## Table of minimum direct gap and effective electron mass for crystals that contain nitrogen

We computed the minimum direct gap and effective electron mass of 12 crystals that contain nitrogen with PW91 in FLEUR. The values are listed below. The crystal structures used here had been relaxed beforehand with PBE.

```
crystal             minimum direct gap (eV)  electron mass (mₑ)
GaN (rock salt)                       2.390                0.22
YScGaN3 (P3m1)                        1.843                0.38
GaN (wurtzite)                        1.716                0.16
YBe2N2Cl (P-6m2)                      1.664                1.08
LuBe2N2Cl (P-6m2)                     1.650                0.93
YSc2InN4 (R3m)                        1.580                0.42
Sc2Al3In3N8 (Cmm2)                    1.561                0.25
YScAlN3 (P3m1)                        1.545                0.29
Sc5In2N7 (R-3m)                       1.521                0.51
ScInN2 (P3m1)                         1.374                0.20
Sc5Al2N7 (R-3m)                       1.312                0.31
InBN2 (P-4m2)                         0.689                0.14
```

The effective electron mass does not follow the minimum direct gap in any obvious way here. Among the crystals in the table, YBe2N2Cl has the largest effective electron mass (1.08 mₑ) and InBN2 has the smallest effective electron mass (0.14 mₑ).